Using VASP 6.6.1 with evGW0@PBEsol, we computed the band gaps for a set of 7 crystals that contain oxygen, listed in the table that follows. The crystal structures were relaxed beforehand with r2SCAN. The mean atomic mass listed for each crystal is fixed by its formula and is not an outcome of the calculations.

```
crystal,mean atomic mass (u),band gap (eV)
V2MoO8 (Cmm2),30,2.4
MgZn2O3 (P3m1),34,3.2
TeO3 (R-3c),44,3.3
BaSr5O6 (P-62m),56,4.6
CdSbO3 (R3),56,2.2
Ge3Se4O2 (P1),63,2.5
ZrTiPb2O6 (P4/mmm),65,2.6
```

We see no clear connection between the band gap and the mean atomic mass across these crystals. At the top of the range, the band gap of BaSr5O6 is largest, at 4.6 eV. At the bottom sits CdSbO3, with 2.2 eV.